Summary of band gaps across crystals of three elements

Entries: 7 crystals of three elements. Columns: band gaps, as calculated with LDA in Quantum ESPRESSO 7.5. Geometries come from an earlier relaxation with HSE06. Unlike the other columns, the mean atomic mass needs no calculation: the formula fixes it.

```
crystal,structure,band gap (eV),mean atomic mass (u)
V2Zn2O7,C2/m,2.35,31
Sc2InN3,C2/c,1.27,41
LiNbSe3,R3c,0.73,67
SrWO4,I4_1/a,4.46,56
Sr2TiO4,I4/mmm,1.99,41
PbGeO3,cubic perovskite,0.00,66
Sc2AlN3,C2/c,0.43,26
```

No clear link between the band gap and the mean atomic mass is visible here. Of all entries, SrWO4 has the largest band gap at 4.46 eV, while PbGeO3 has the smallest at 0.00 eV.